Calculated volume per atom, density and band gap for crystals that contain oxygen

Below are the volume per atom, density and band gap of 10 crystals that contain oxygen, all computed with LDA using SIESTA.

| crystal | volume per atom (Å³) | density (g/cm³) | band gap (eV) |
|---|---|---|---|
| HfO2 (Pnma) | 9.5 | 12.305 | 3.184 |
| CoPtO2 (R-3m) | 9.8 | 12.070 | 0.000 |
| GaAu2BiO4 (P-3m1) | 14.1 | 10.842 | 0.396 |
| AlIrO4 (I4_1md) | 9.5 | 8.258 | 0.000 |
| PbZrO3 (cubic perovskite) | 13.9 | 8.256 | 2.332 |
| TaVO5 (P2/m) | 11.9 | 6.238 | 0.959 |
| AlInO3 (R3m) | 10.7 | 5.904 | 2.296 |
| Ge2As2O5 (P-3m1) | 12.6 | 5.505 | 0.000 |
| Sr3CaO4 (Pm-3m) | 15.6 | 4.878 | 3.080 |
| MgSnO2 (I4mm) | 16.9 | 4.311 | 1.748 |

Volume per atom and density mostly run opposite: a larger volume per atom usually comes with a lower density. Compare GaAu2BiO4 and AlInO3: the volume per atom of GaAu2BiO4 is larger (14.1 Å³ against 10.7 Å³), but its density is higher (10.842 g/cm³ against 5.904 g/cm³). GaAu2BiO4 has the larger volume per atom, yet it is denser than AlInO3. Its atoms average 92.1 u, against 38.0 u for AlInO3, and that difference in mass decides the density.

The LDA band gaps should be read as underestimates, since they are usually smaller than measured.